Table of mean nearest-neighbour distance, density of states near the Fermi level, Drude plasma energy and product of resistivity and mean free path for crystals of space group Fmm2

For 11 crystals of space group Fmm2, the table gives mean nearest-neighbour distance, density of states near the Fermi level, Drude plasma energy and product of resistivity and mean free path as calculated with PBEsol in VASP.

```
crystal     mean nearest-neighbour distance (Å)  DOS within 0.2 eV of the Fermi level (states/eV per atom)  Drude plasma energy (eV)  resistivity × mean free path (×10⁻¹⁶ Ω m²)
V3WSi2                                    2.455                                                       1.03                     3.583                                        9.97
V3MoSi2                                   2.459                                                       1.06                     3.606                                        9.97
Ti3MoSi2                                  2.541                                                       0.76                     3.426                                       13.11
Ta3WSi2                                   2.569                                                       0.73                     3.974                                       12.46
Ta3MoSi2                                  2.571                                                       0.79                     3.871                                       11.80
Ru                                        2.578                                                       0.78                     7.777                                        5.54
ZrTa2MoSi2                                2.601                                                       0.63                     2.827                                       20.81
HfTa3Si2                                  2.613                                                       0.57                     3.876                                       14.27
ZrTa2NbSi2                                2.624                                                       0.62                     3.981                                       13.16
ZrHfTa2Si2                                2.651                                                       0.54                     3.991                                       14.25
Zr3WSi2                                   2.668                                                       0.59                     3.690                                       14.60
```

The mean nearest-neighbour distance mostly falls as the density of states near the Fermi level rises: a higher density of states near the Fermi level tends to mean a smaller mean nearest-neighbour distance. Against this tendency, Ta3MoSi2 has a higher density of states near the Fermi level than Ti3MoSi2 (0.79 states/eV per atom against 0.76 states/eV per atom) and yet a larger mean nearest-neighbour distance (2.571 Å against 2.541 Å).